# Crystals that contain arsenic: band gap, formation energy and mean nearest-neighbour distance

The table lists the band gap, formation energy and mean nearest-neighbour distance of 15 crystals that contain arsenic. All values were calculated with r2SCAN in VASP.

| crystal | structure | band gap (eV) | formation energy (eV/atom) | mean nearest-neighbour distance (Å) |
|---|---|---|---|---|
| Ba2AsCl | R-3m | 1.394 | -2.005 | 3.282 |
| SrCaAsCl | Pmmm | 0.456 | -1.864 | 2.915 |
| Na3AsSe4 | I-43m | 0.923 | -0.852 | 2.589 |
| GaIn4As5 | Cm | 0.154 | -0.395 | 2.585 |
| MoAs2 | C2/m | 0.000 | -0.278 | 2.545 |
| AlGa7Sb4As4 | P3m1 | 0.000 | -0.296 | 2.514 |
| Al8Sb3As3P2 | P3m1 | 0.572 | -0.450 | 2.480 |
| GaAlAs2 | Pmc2_1 | 1.391 | -0.533 | 2.452 |
| In6As5N | P31m | 0.000 | -0.290 | 2.443 |
| Ga2In4AsP5 | Cm | 1.126 | -0.405 | 2.435 |
| MgSiAsP | I2_12_12_1 | 1.558 | -0.470 | 2.357 |
| CuAg2HgAs2S6 | P1 | 0.000 | -0.171 | 2.331 |
| Zn2Si2As3P | C2 | 1.427 | -0.308 | 2.327 |
| AlGa3As3N | P3m1 | 0.000 | -0.287 | 2.265 |
| AlIn2AsN2 | I-4m2 | 0.000 | -0.397 | 2.154 |

- The band gap was about the same for Ba2AsCl (1.394 eV) and GaAlAs2 (1.391 eV), while the formation energy was not: -2.005 eV/atom for Ba2AsCl, -0.533 eV/atom for GaAlAs2.
- A larger band gap tended to go with a lower formation energy in this table.
- Not every pair followed it. Zn2Si2As3P had a larger band gap than SrCaAsCl (1.427 eV against 0.456 eV), but a formation energy of -0.308 eV/atom, which was higher than the -1.864 eV/atom of SrCaAsCl.
- The mean band gap was 1.171 eV for the 4 crystals that contain phosphorus and 0.393 eV for the rest.

Some of the crystals listed here exist only on paper. The calculations did not establish whether each of them can be made.